# Crystals of four elements compared by volume per atom and Young's modulus

We calculated the volume per atom and Young's modulus of 14 crystals of four elements. The method was SevenNet-l3i5, and the runs were done in SevenNet.

| crystal | volume per atom (Å³) | Young's modulus (GPa) |
|---|---|---|
| Mg2Al3InO8 (R-3m) | 10.62 | 210 |
| Al3NiPtRh (P4mm) | 13.54 | 85 |
| Ba2RuPbO6 (P4/mmm) | 15.09 | 162 |
| Cs4PtIrF12 (P-3m1) | 20.14 | 15 |
| Mn3FeRu2As3 (Amm2) | 14.24 | 132 |
| HfTiSi2Ge2 (C2) | 16.16 | 161 |
| Zn2Pb2Se3S (Pm) | 27.34 | 35 |
| Al2GaAsP2 (Cm) | 21.62 | 96 |
| LiSbTeSe (P3m1) | 26.19 | 30 |
| TiTaNbSi6 (P2) | 14.57 | 187 |
| AlCdBiTe (R3m) | 34.93 | 29 |
| YAlSi2O7 (C2) | 11.26 | 181 |
| Y4AlInN6 (Pmmm) | 13.60 | 205 |
| Zr2Hf3B4N (R3m) | 13.84 | 240 |

Put the volume per atom next to the Young's modulus. Where the volume per atom is larger, the Young's modulus is mostly lower. Not every pair follows this. For Ba2RuPbO6, the volume per atom is 15.09 Å³, above the 13.54 Å³ of Al3NiPtRh. But the Young's modulus of Ba2RuPbO6 is 162 GPa, which is higher than the 85 GPa of Al3NiPtRh. One more exception involves Zn2Pb2Se3S and Cs4PtIrF12. On volume per atom, Zn2Pb2Se3S is ahead with the larger value: 27.34 Å³ against 20.14 Å³. On Young's modulus, though, Zn2Pb2Se3S comes out higher: 35 GPa against 15 GPa. Look at the 3 crystals that contain oxygen. On average their Young's modulus is 184 GPa. For the rest it is 110 GPa. Compare Al3NiPtRh and Y4AlInN6. Their volume per atom is nearly the same, 13.54 Å³ and 13.60 Å³. Their Young's modulus is clearly different, 85 GPa and 205 GPa.